### Volume per atom and formation energy for a set of crystals that contain cadmium

The volume per atom and formation energy were calculated for 13 crystals that contain cadmium. The method is MACE-MPA-0+D3(BJ). The program is MACE 0.3.16. The mean atomic mass comes from the formula, not from the calculations.

```
crystal,structure,volume per atom (Å³),mean atomic mass (u),formation energy (eV/atom)
CdSeO4,Pmn2_1,13.679,42.56,-1.0691
Cd3Se3O10,P2_1,14.561,45.88,-1.1588
CdSe2,Pa-3,24.650,90.12,-0.3835
CdHgI4,P-4m2,40.125,136.77,-0.7373
MgCd3O4,Pm,15.314,53.19,-1.5480
Sc2CdSnO6,P-6m2,13.326,41.70,-2.3958
Cd3SeS2,P-3m1,20.896,80.05,-0.5897
Mg2Cd4SeS5,P3m1,24.846,61.46,-0.9258
MgAlGa3CdO8,R3m,10.866,35.78,-2.2993
Cd2P3I,C2/c,23.572,74.11,-0.3136
MgIn4CdO8,F-43m,13.565,51.71,-1.8719
Cd4HgSe5,Cm,29.098,104.51,-0.5005
Cd2SeS,Cm,27.058,83.96,-0.6291
```

The largest value of the formation energy is -0.3136 eV/atom, for Cd2P3I. The smallest is -2.3958 eV/atom, for Sc2CdSnO6. Crystals with a higher formation energy mostly have a higher mean atomic mass. Cd2P3I is an exception. Its formation energy is higher than that of CdHgI4 (-0.3136 eV/atom against -0.7373 eV/atom). But its mean atomic mass is lower: 74.11 u against 136.77 u. Calculations like these cannot tell whether every crystal here can be made. Some are known only on paper.